## Crystals of four elements: band gap, density, shear modulus and Poisson's ratio

Here we give the band gap, density, shear modulus and Poisson's ratio of 9 crystals of four elements. The values come from PBEsol calculations in CP2K.

```
crystal,structure,band gap (eV),density (g/cm³),shear modulus (GPa),Poisson's ratio
Pb4Te2SeS,Pmmm,0.0,7.80,27.98,0.2515
Ge6Te2Se3S,C2/m,0.0,5.70,43.96,0.2071
Sr2TiIrO6,I4/m,0.0,7.07,88.80,0.2995
CaPbB4C4,I422,0.1,4.83,75.11,0.2594
AlIn2AsP2,P3m1,0.4,4.36,32.64,0.2888
AlGaAg2Te4,I-4,0.5,5.54,17.18,0.3396
Al2CuAuS4,I-4,1.0,4.75,25.97,0.3657
SnSbClO2,Cmcm,1.3,5.55,26.25,0.2994
Li2AlInTe4,I-4,1.7,4.39,11.08,0.3196
```

The shear modulus is highest for Sr2TiIrO6 (88.80 GPa) and lowest for Li2AlInTe4 (11.08 GPa). Crystals with a higher shear modulus mostly have a smaller band gap. There are exceptions. Among the departures from this tendency is CaPbB4C4. Its shear modulus of 75.11 GPa exceeds the 27.98 GPa of Pb4Te2SeS, whereas its band gap (0.1 eV) is larger than the 0.0 eV found for Pb4Te2SeS. The shear modulus averages 21.72 GPa over the 4 crystals that contain aluminium. Over the other crystals it averages 52.42 GPa.